Computed values of effective electron mass and mean nearest-neighbour distance for single layers

The table below lists the effective electron mass and mean nearest-neighbour distance of 6 single layers, as I calculated them with PBE in the unnamed plane-wave code.

| crystal | electron mass (mₑ) | mean nearest-neighbour distance (Å) |
|---|---|---|
| Ge2SeS | 0.3 | 2.468 |
| Ba5SnO6 | 1.1 | 2.405 |
| Sc2Sb2Te3SeS2 | 0.4 | 2.712 |
| GaInTe2 | 0.1 | 2.723 |
| BiSbSe3 | 0.1 | 2.863 |
| Sb2Te2Se | 0.1 | 3.007 |

The mean nearest-neighbour distance ranges from 2.405 Å for Ba5SnO6 to 3.007 Å for Sb2Te2Se. Crystals with a larger effective electron mass mostly have a smaller mean nearest-neighbour distance. I note Sc2Sb2Te3SeS2 and Ge2SeS as one departure from the rule. The effective electron mass of Sc2Sb2Te3SeS2 (0.4 mₑ) is larger than that of Ge2SeS (0.3 mₑ), and still its mean nearest-neighbour distance, 2.712 Å, is larger than 2.468 Å.